Calculated values of surface energy and density of states near the Fermi level for films that contain tellurium

Calculations with LDA in GPAW 26.7.0 were carried out for 10 films that contain tellurium. The resulting surface energy and density of states near the Fermi level are summarized in the table.

```
crystal          crystal structure   film  surface energy (J/m²)  DOS within 0.2 eV of the Fermi level (states/eV per atom)
CeTe(110)                CsCl type  5.3 Å                   0.75                                                       4.34
ScCoTeSe(11-20)               P3m1  3.7 Å                   0.69                                                       1.16
LuCoTeSe(11-20)               P3m1  3.7 Å                   0.73                                                       1.06
Cr3Te(110)                   Fm-3m  8.3 Å                   1.33                                                       1.05
PtTe2(11-20)             CdI2 type  8.1 Å                   1.00                                                       0.60
Pt2TeSeS2(010)                  Cm  7.5 Å                   1.26                                                       0.57
MnCdTe2(11-20)               P-3m1  6.1 Å                   0.52                                                       0.55
GaInTe2(11-20)                R-3m  8.3 Å                   0.40                                                       0.36
PdPTe(010)                      Cm  7.3 Å                   0.84                                                       0.32
Bi2TeO2(100)                I4/mmm  5.9 Å                   0.88                                                       0.20
```

Values of the density of states near the Fermi level range from 0.20 states/eV per atom for Bi2TeO2(100) to 4.34 states/eV per atom for CeTe(110). A clear correlation between surface energy and density of states near the Fermi level is not found in the present data.